We ran MACE-MPA-0 calculations in MACE 0.3.16 for 14 crystals that contain palladium, and the table shows the resulting density and volume per atom. Keep in mind that the mean atomic mass comes from the chemical formula, not from the calculations.

```
crystal	density (g/cm³)	mean atomic mass (u)	volume per atom (Å³)
Sr2InPd2 (C2/c)	6.3	100.6	26.48
PdTe (NiAs type)	8.7	117.0	22.40
InPd (WC type)	9.7	110.6	18.95
LuPd3 (Cu3Au type)	11.8	123.6	17.35
AuPd (R-3m)	15.1	151.7	16.66
PdPt2RuSi2Ge2 (Pm)	10.7	99.9	15.52
TiPd4Ge (P-6m2)	9.8	91.0	15.39
Pd3Ir (P2_1/m)	14.1	127.9	15.04
Pd2Rh (CdI2 type)	11.6	105.2	15.03
MnPdGe (P-62m)	8.7	78.0	14.95
Ti2CoPd (Pmma)	7.5	65.3	14.53
PdSi (Pmmn)	7.8	67.3	14.27
CoPd (C2/m)	10.2	82.7	13.43
NiPdSi (P-62m)	8.4	64.4	12.72
```

As a rule of thumb for this set, the larger the volume per atom, the higher the mean atomic mass, with some exceptions. One exception is Sr2InPd2. Its volume per atom is larger than that of Pd3Ir (26.48 Å³ against 15.04 Å³), yet its mean atomic mass is lower (100.6 u against 127.9 u).

Of all entries, NiPdSi has the smallest volume per atom and Sr2InPd2 the largest, at 12.72 Å³ and 26.48 Å³ respectively. Similar volume per atom does not guarantee similar mean atomic mass: Pd3Ir has 15.04 Å³ and 127.9 u, while MnPdGe has 14.95 Å³ and 78.0 u.